## Computed lattice parameter c, mean nearest-neighbour distance, band gap and formation energy of selected crystals of space group I4_1/amd that contain sulfur

This brief collects calculated values of lattice parameter c, mean nearest-neighbour distance, band gap and formation energy for 10 crystals of space group I4_1/amd that contain sulfur. All calculations were done with r2SCAN in VASP.

| crystal | c (Å) | mean nearest-neighbour distance (Å) | band gap (eV) | formation energy (eV/atom) |
|---|---|---|---|---|
| ZrS2 | 11.19 | 2.5430 | 0.6 | -1.709 |
| YVS4 | 7.25 | 2.2470 | 0.8 | -1.442 |
| LuVS4 | 7.19 | 2.2352 | 0.8 | -1.366 |
| TiS2 | 10.33 | 2.3873 | 0.0 | -1.348 |
| ZrSiS4 | 7.36 | 2.2058 | 1.9 | -1.195 |
| HfSiS4 | 7.36 | 2.2008 | 2.1 | -1.170 |
| LiInS2 | 10.64 | 2.5717 | 1.4 | -1.067 |
| LuAsS4 | 7.37 | 2.2742 | 0.3 | -0.912 |
| LiSbS2 | 10.97 | 2.7058 | 0.0 | -0.769 |
| AgSbS2 | 11.33 | 2.7329 | 0.0 | -0.195 |

In most cases, a crystal whose mean nearest-neighbour distance is larger has a smaller band gap. One exception is LiInS2. Its mean nearest-neighbour distance of 2.5717 Å is larger than the 2.2742 Å of LuAsS4, but its band gap, 1.4 eV, is larger than that of LuAsS4, 0.3 eV.